Calculated Young's modulus, transverse speed of sound and maximum zone-centre phonon frequency without LO shift of crystals that contain zirconium

For 12 crystals that contain zirconium, the table shows the Young's modulus, transverse speed of sound and maximum zone-centre phonon frequency without LO shift. These were obtained from MACE-MPA-0 calculations in MACE.

| crystal | Young's modulus (GPa) | transverse speed of sound (km/s) | max. phonon at Γ, no LO shift (cm⁻¹) |
|---|---|---|---|
| LuZrN2 (R-3m) | 387.0 | 4.083 | 554.5 |
| ZrTi5N6 (C2/m) | 360.4 | 5.007 | 593.0 |
| ZrHfVN3 (I4mm) | 290.8 | 3.516 | 586.1 |
| Zr3HfSi4O4 (I4mm) | 250.7 | 3.875 | 483.3 |
| Zr2HfTa5Si4 (Cmm2) | 241.7 | 2.916 | 314.9 |
| BaSrZrTiO6 (Pmmm) | 224.8 | 4.021 | 744.1 |
| ZrGeO4 (P4/nbm) | 192.0 | 3.475 | 732.8 |
| ZrHfSiB (P4/mmm) | 188.8 | 3.116 | 406.5 |
| Zr2SiN4 (Imma) | 188.3 | 3.668 | 659.9 |
| ZrHfNb2O8 (P2) | 165.1 | 3.072 | 634.4 |
| ZrCo2 (cubic Laves) | 122.2 | 2.307 | 278.2 |
| Zr2HfMoS8 (C2/m) | 49.8 | 2.105 | 317.9 |

The Young's modulus is highest for LuZrN2, with 387.0 GPa. It is lowest for Zr2HfMoS8, with 49.8 GPa. The table shows a link between the two properties. A higher Young's modulus mostly comes with a higher transverse speed of sound. Zr2HfTa5Si4 and Zr2SiN4 go against this tendency. The Young's modulus of Zr2HfTa5Si4 is higher, 241.7 GPa against 188.3 GPa. Yet its transverse speed of sound is lower, 2.916 km/s against 3.668 km/s. The tendency also fails for ZrHfVN3 and BaSrZrTiO6. Of the two, ZrHfVN3 has the higher Young's modulus, 290.8 GPa against 224.8 GPa. Even so, its transverse speed of sound of 3.516 km/s is lower than the value of 4.021 km/s for BaSrZrTiO6. The mean Young's modulus is 306.6 GPa for the 4 crystals that contain nitrogen. It is 179.4 GPa for the remaining crystals.